The table below gives the maximum zone-centre phonon frequency without LO shift and density for 10 crystals of space group Imm2. All numbers come from MACE-MPA-0 calculations run in MACE 0.3.16.

\begin{tabular}{lrr}
\hline
crystal & max. phonon at Γ, no LO shift (cm⁻¹) & density (g/cm³) \\
\hline
Ge5Sn3C2 & 424.38 & 5.8 \\
ZrSi4SnC4 & 752.29 & 4.6 \\
HfTiTaO6 & 647.77 & 9.0 \\
In3As2P & 298.80 & 5.1 \\
Si2SnPbO8 & 788.56 & 6.5 \\
AlGa2In2N5 & 686.66 & 6.0 \\
Al2CoPt2 & 363.88 & 11.9 \\
B3PN2 & 686.29 & 3.1 \\
HfTiMoO6 & 629.15 & 7.4 \\
HfTi2MoO8 & 739.31 & 5.9 \\
\hline
\end{tabular}

The highest density in the table belongs to Al2CoPt2 (11.9 g/cm³). The lowest density belongs to B3PN2 (3.1 g/cm³). The density does not show a clear connection to the maximum zone-centre phonon frequency without LO shift here. Ge5Sn3C2 and HfTi2MoO8 have nearly the same density, 5.8 g/cm³ and 5.9 g/cm³. Their maximum zone-centre phonon frequency without LO shift, however, is clearly different: 424.38 cm⁻¹ against 739.31 cm⁻¹.